Below are 9 crystals of space group Pnma that contain sulfur. For each one, VASP calculations at the PBEsol level give the density, mean nearest-neighbour distance and band gap shown.

| crystal | density (g/cm³) | mean nearest-neighbour distance (Å) | band gap (eV) |
|---|---|---|---|
| K2S | 2.04 | 3.119 | 2.346 |
| AgSbS2 | 5.39 | 2.476 | 1.234 |
| AgAuS | 9.35 | 2.398 | 0.891 |
| CuAsS | 4.99 | 2.264 | 0.000 |
| AuAsS | 7.53 | 2.336 | 0.000 |
| VS | 5.30 | 2.305 | 0.000 |
| ZnAsS | 4.36 | 2.333 | 0.000 |
| ZnSbS | 4.85 | 2.438 | 0.000 |
| ZnBiS | 6.43 | 2.475 | 0.000 |

The density ranges from 2.04 g/cm³ for K2S up to 9.35 g/cm³ for AgAuS. The band gap goes up and down with no clear dependence on the density. Take the series ZnAsS 4.36 g/cm³, ZnSbS 4.85 g/cm³, ZnBiS 6.43 g/cm³: one element moves down its group, and the density goes up at every step.